Density and volume per atom of crystals of two elements

What follows is a table of density and volume per atom for 18 crystals of two elements, computed with PBE in VASP. The mean atomic mass is not a result of the calculations. It follows directly from the formula.

| crystal | structure | density (g/cm³) | volume per atom (Å³) | mean atomic mass (u) |
|---|---|---|---|---|
| CdS | P4/mmm | 6.01 | 19.9 | 72.23 |
| NaH2 | R-3m | 1.20 | 11.6 | 8.34 |
| Sc3Re | Cu3Au type | 6.62 | 20.1 | 80.27 |
| CoIr | WC type | 16.04 | 13.0 | 125.58 |
| Zr3Cl | Cu3Au type | 5.94 | 21.6 | 77.28 |
| Nb3B5 | P-6m2 | 6.80 | 10.2 | 41.60 |
| Be3Au2 | P-3m1 | 9.99 | 14.0 | 84.20 |
| B3N | P-6m2 | 1.71 | 11.3 | 11.61 |
| Ti4W | Pm-3m | 6.88 | 18.1 | 75.06 |
| Ge2S3 | R-3c | 3.95 | 20.3 | 48.29 |
| Ni2Cu | P6_3/mmc | 8.91 | 11.2 | 60.31 |
| Si3C | P6/mmm | 3.17 | 12.6 | 24.07 |
| LaTe4 | P4mm | 5.90 | 36.5 | 129.86 |
| Ba3Ta | P4/mmm | 6.08 | 40.5 | 148.24 |
| Al3C | P6_3/mmc | 2.71 | 14.3 | 23.24 |
| Li3Si2 | P-3m1 | 1.61 | 15.9 | 15.40 |
| GeBi3 | P6_3/mmc | 9.96 | 29.1 | 174.89 |
| Cd3S2 | R-3m | 6.05 | 22.0 | 80.27 |

The volume per atom is largest for Ba3Ta (40.5 Å³) and smallest for Nb3B5 (10.2 Å³). As a rough guide, the crystals whose volume per atom is larger are mostly also the ones whose mean atomic mass is higher. Compare Ge2S3 with CoIr: the volume per atom is 20.3 Å³ for Ge2S3 and 13.0 Å³ for CoIr, so Ge2S3 has the larger volume per atom. Even so, its mean atomic mass of 48.29 u is lower than the 125.58 u of CoIr.